The table below covers 10 crystals of space group P-4m2 and gives the volume per atom and maximum zone-centre phonon frequency without LO shift of each. PET-OMat-S calculations in UPET supply every value.

| crystal | volume per atom (Å³) | max. phonon at Γ, no LO shift (cm⁻¹) |
|---|---|---|
| W2SiGeO8 | 26.519 | 1046.13 |
| Si2GeSn | 24.866 | 363.43 |
| MgZn3Se4 | 24.436 | 318.64 |
| TiMoS4 | 18.018 | 383.26 |
| Cu7Ag2Pt3 | 13.786 | 218.20 |
| Ni3Pt3P2 | 13.190 | 278.48 |
| MnCoNi3Pd3 | 12.944 | 247.36 |
| Zr2HfVO8 | 11.039 | 663.43 |
| ZrVO4 | 10.662 | 645.39 |
| NbVO4 | 10.452 | 651.85 |

In these data, the volume per atom does not follow the maximum zone-centre phonon frequency without LO shift in any clear way. At 26.519 Å³, the volume per atom of W2SiGeO8 is the largest in the table. NbVO4 sits at the other end with 10.452 Å³. Averaged over the 3 crystals that contain vanadium, the volume per atom comes to 10.718 Å³. The other crystals give a mean of 19.108 Å³. Whether all of these crystals can be made lies outside what these calculations show. Some are known only on paper.